### Table of mean nearest-neighbour distance, effective hole mass, effective electron mass and formation energy for crystals of space group R3m that contain nitrogen

We calculated the mean nearest-neighbour distance, effective hole mass, effective electron mass and formation energy of 8 crystals of space group R3m that contain nitrogen with PBE, using Quantum ESPRESSO, and list them in the following table.

\begin{tabular}{lrrrr}
\hline
crystal & mean nearest-neighbour distance (Å) & hole mass (mₑ) & electron mass (mₑ) & formation energy (eV/atom) \\
\hline
Y2Sc2InN5 & 2.336 & 0.4 & 0.356 & -1.3534 \\
YSc2In2N5 & 2.316 & 0.4 & 0.562 & -0.9536 \\
YAlN2 & 2.004 & 2.4 & 0.241 & -1.1544 \\
ScAl2In2N5 & 1.994 & 0.6 & 0.191 & -0.7302 \\
GeSnN2 & 1.969 & 1.0 & 0.307 & 0.1754 \\
Al2GaIn2N5 & 1.966 & 0.4 & 0.126 & -0.5057 \\
GaAlN2 & 1.919 & 0.5 & 0.216 & -0.9036 \\
Al2In2BN5 & 1.845 & 0.5 & 0.174 & -0.3688 \\
\hline
\end{tabular}

A larger effective electron mass mostly goes with a larger mean nearest-neighbour distance, though not in every case. Exceptions exist. One is YSc2In2N5, whose effective electron mass of 0.562 mₑ is larger than the 0.356 mₑ of Y2Sc2InN5, while its mean nearest-neighbour distance of 2.316 Å is smaller than the 2.336 Å of Y2Sc2InN5. Values of mean nearest-neighbour distance range from 1.845 Å for Al2In2BN5 to 2.336 Å for Y2Sc2InN5.